## Net spin moments per atom of crystals that contain iron

GPAW 26.7.0 calculations with PBE gave the net spin moments per atom of the 18 crystals that contain iron in the table. Geometries come from an earlier relaxation with PBEsol. The mean atomic mass follows directly from each formula and is not an output of the calculations.

```
crystal       structure  net moment per atom (μB)  mean atomic mass (u)
FeSe               R-3m                      0.00                 67.41
Fe4Ni3Pt         P4/mmm                      1.60                 74.32
FeCoP              Pnma                      0.64                 48.58
FeSb               Cmcm                      0.00                 88.80
FePdB              Ima2                      0.80                 57.69
FeWO4              P2/c                      0.67                 50.61
FeNiPt2            Cmmm                      0.00                126.17
MnFe3CoNiPt2       Amm2                      1.79                 91.28
Y3Fe2            P6_3/m                      0.10                 75.68
Fe3O4             Fd-3m                      0.86                 33.08
MnAlFeAu          F-43m                      1.21                 83.68
Hf2NbFeO8          Cmm2                      0.42                 52.81
MnCr4FeS8         F-43m                      1.45                 41.09
AlFeCoNi         I4/mmm                      1.05                 50.11
FeNi2Pt            Pmma                      1.18                 92.08
MnFe3Co4P4           Pm                      0.72                 48.51
Y6Fe3Cu             P-3                      0.10                 76.45
FeCo               Cmmm                      2.11                 57.39
```

No consistent trend links mean atomic mass and net spin moment per atom in these data. Crystals that contain cobalt (5 in the table) average 1.26 μB in net spin moment per atom, while the others average 0.65 μB.